Values of elastic constant C44, band gap and minimum optical phonon frequency for 13 crystals of four elements follow. They were calculated with PBEsol in GPAW 26.7.0.

```
crystal             C44 (GPa)  band gap (eV)  min. optical phonon at Γ (cm⁻¹)
NiCuAgSn (F-43m)           71           0.00                            135.3
TiTaIrMo (F-43m)          104           0.00                            163.3
InCdBiTe (R3m)             13           0.00                             24.8
VWSi3Ge (P4mm)            198           0.00                            151.1
LiGaAuPt (F-43m)           43           0.00                            120.8
Zn2HgTe2S (P3m1)           17           0.00                             21.4
MgHg2SeS2 (I-4m2)          23           0.26                             21.5
Al2InP2N (I-4m2)           51           0.33                             79.5
KHfPBr2 (P-6m2)            18           0.47                             54.7
Li3GaPbTe4 (P-43m)          8           0.57                             26.7
SrCdSbF (P4/nmm)           21           0.73                             56.3
Al4SbAs2P (I-42m)          49           1.09                             84.5
Cs2NaInF6 (Fm-3m)          21           5.56                             70.9
```

Of all entries, VWSi3Ge has the highest elastic constant C44 and Li3GaPbTe4 the lowest elastic constant C44, at 198 GPa and 8 GPa. Crystals with a higher minimum optical phonon frequency mostly have a higher elastic constant C44. The trend does not hold for KHfPBr2 and MgHg2SeS2. KHfPBr2 has the higher minimum optical phonon frequency, 54.7 cm⁻¹ against 21.5 cm⁻¹, but its elastic constant C44 is lower, 18 GPa against 23 GPa. Mean elastic constant C44: 13 GPa for the 3 crystals that contain tellurium, 60 GPa for the rest.

PBEsol usually gives band gaps below the measured ones.